## Films with (001) faces, with calculated work function and mean nearest-neighbour distance

Here you will find 13 films with (001) faces, each with its work function and mean nearest-neighbour distance. None of these values are measured. They come from LDA calculations run in SIESTA 5.4.2.

| crystal | crystal structure | film | work function (eV) | mean nearest-neighbour distance (Å) |
|---|---|---|---|---|
| ScSb(001) | rock salt | 11.5 Å | 4.380 | 2.845 |
| Ag(001) | – | 8 Å, Ag at the surface | 4.428 | 2.814 |
| W2Mo(001) | Fmmm | 6.7 Å | 4.879 | 2.652 |
| LiZn(001) | Fd-3m | 4.5 Å | 2.843 | 2.609 |
| InCu2Ag(001) | – | 9 Å, In at the surface | 4.373 | 2.545 |
| Mg2Al3CdCu2(001) | – | 14 Å, Cd at the surface | 3.974 | 2.540 |
| HfPdSi(001) | – | 11 Å, Si at the surface | 3.822 | 2.532 |
| ScS(001) | rock salt | 7.7 Å | 3.064 | 2.474 |
| Al9Rh2(001) | – | 9 Å, Al at the surface | 4.296 | 2.468 |
| NiCu6(001) | – | 8 Å, Cu at the surface | 4.743 | 2.429 |
| Co3Se4(001) | C2/m | 10.6 Å | 5.219 | 2.277 |
| TaC(001) | rock salt | 17.9 Å | 3.813 | 2.172 |
| Nb3Mo2B5(001) | – | 8 Å, Mo at the surface | 4.232 | 2.041 |

The largest mean nearest-neighbour distance here is that of ScSb(001), 2.845 Å, and the smallest is that of Nb3Mo2B5(001), 2.041 Å. We see no clear connection between the work function and the mean nearest-neighbour distance of these crystals.